This table collects the ionisation energy, electron affinity and minimum direct gap of 9 sheets that contain sulfur. The values come from PBE0@PBE calculations carried out in GPAW 26.7.0. Prior to the calculations, each structure was relaxed using rev-vdW-DF2.

| crystal | form | ionisation energy (eV) | electron affinity (eV) | minimum direct gap (eV) |
|---|---|---|---|---|
| PtSnS4 | single layer | 7.1 | 4.34 | 3.2 |
| SnPS3 | 2 layers | 6.4 | 3.54 | 3.2 |
| MoS2 | single layer | 6.5 | 3.43 | 3.1 |
| WMoS4 | single layer | 6.4 | 3.39 | 3.0 |
| ZrSeS | 4 layers | 6.6 | 4.51 | 3.0 |
| WS2 | 5 layers | 5.7 | 3.47 | 3.0 |
| W2SeS3 | 2 layers | 5.5 | 3.01 | 2.9 |
| GeS | 4 layers | 5.6 | 3.01 | 2.6 |
| GeSnSeS | 2 layers | 5.2 | 3.31 | 2.0 |

Dividing the table by whether the crystals contain selenium gives 3 crystals with a mean minimum direct gap of 2.6 eV and a remainder with a mean of 3.0 eV. Crystals with a larger minimum direct gap tend to have a higher ionisation energy as well. An exception is SnPS3. With a larger minimum direct gap than ZrSeS (3.2 eV and 3.0 eV), it has the lower ionisation energy (6.4 eV and 6.6 eV).